Calculated values of the band gap on the k-point mesh and volume per atom are reported for 10 crystals that contain oxygen. VASP 6.6.1 was used throughout, with PBE+U as the method. Gaps under 0.1 eV are given as zero. The mean atomic mass was obtained from the formula and not from the calculations.

```
crystal       structure  gap on the k-point mesh (eV)  volume per atom (Å³)  mean atomic mass (u)
Sr2FeWO6         P2_1/c                          2.42                  13.2                 51.09
NiCu2As2O7         C2/c                          0.11                  14.4                 37.30
Ni2SeO4          P4_122                          1.70                  11.6                 37.19
MnSbPO5            C2/m                          2.79                  12.6                 35.96
FeMoO3F2           Cmcm                          2.29                  13.5                 33.97
Ca2Ni3O5           Immm                          0.00                  11.6                 33.62
TiMnCuO4           Imma                          0.00                  11.3                 32.91
TiNi4SiO8         F-43m                          3.14                  10.1                 31.34
Ca4Mn2Fe7O17         P1                          0.00                  12.2                 31.10
CaV2Ni2O8           R-3                          3.25                  11.9                 29.80
```

For the crystals in the table, the band gap on the k-point mesh gives no clear indication of the mean atomic mass.